The table lists the formation energy, elastic constant C13, elastic constant C12 and mean nearest-neighbour distance of 9 crystals that contain zirconium, as calculated with SevenNet-l3i5 in SevenNet.

| crystal | structure | formation energy (eV/atom) | C13 (GPa) | C12 (GPa) | mean nearest-neighbour distance (Å) |
|---|---|---|---|---|---|
| ZrTi2Nb3N6 | P3m1 | -1.327 | 228.32 | 191.85 | 2.1853 |
| ZrNbO4 | R-3m | -2.742 | 219.40 | 187.08 | 2.1962 |
| ZrTaNb2N4 | P3m1 | -1.252 | 214.41 | 223.02 | 2.2236 |
| Zr2HfN3 | P-3m1 | -1.755 | 177.39 | 163.65 | 2.2612 |
| ZrHfAlN3 | P3m1 | -1.468 | 175.10 | 217.63 | 2.1547 |
| ZrHfFe2Si2 | P-62m | -0.753 | 165.72 | 142.31 | 2.5001 |
| Zr3Al3Ag2Pd | P-62m | -0.477 | 99.77 | 103.96 | 2.7023 |
| Zr4Ti4Ag3Hg | I4mm | -0.110 | 87.82 | 69.19 | 2.9099 |
| Mg2ZrHfO6 | P4/mmm | -2.516 | 74.77 | 163.69 | 2.2134 |

In general, the formation energy is higher where the mean nearest-neighbour distance is larger. An exception is seen for ZrNbO4 and ZrHfAlN3: ZrNbO4 has the larger mean nearest-neighbour distance of the two (2.1962 Å against 2.1547 Å), yet its formation energy is lower (-2.742 eV/atom against -1.468 eV/atom). The formation energy is highest for Zr4Ti4Ag3Hg and lowest for ZrNbO4, with values of -0.110 eV/atom and -2.742 eV/atom respectively.